## Calculated formation energies for a set of crystals of two elements

The formation energies of 13 crystals of two elements were determined by PET-OMat-S calculations in UPET 0.3.1 and are presented below. Values of the mean atomic mass follow from the formula of each crystal and are not calculation results.

```
crystal	structure	formation energy (eV/atom)	mean atomic mass (u)
SiSn	Ama2	0.1865	73.40
Al12W	Im-3	-0.0901	39.05
Y5Ru2	C2/c	-0.3297	92.38
NbW2	I4/mmm	-0.0452	153.53
Mn3Sn	P6_3/mmc	0.0808	70.88
Zr3Cd	Cu3Au type	-0.0854	96.52
NaBi2	cubic Laves	-0.1460	146.98
CoCu3	Fm-3m	0.1966	62.39
Si5C	P31m	0.1623	25.41
Sr7Mg	P-6m2	0.0471	79.71
Al4C3	R-3m	-0.1469	20.57
ZrS	wurtzite	-1.1045	61.64
CaZn5	P6/mmm	-0.2241	61.16
```

Among the crystals considered, CoCu3 has the highest formation energy (0.1966 eV/atom), while ZrS has the lowest (-1.1045 eV/atom). For the crystals listed, the formation energy shows no evident dependence on the mean atomic mass. With mean atomic mass values of 62.39 u and 61.64 u, CoCu3 and ZrS are nearly matched, yet their formation energy is 0.1966 eV/atom and -1.1045 eV/atom, respectively.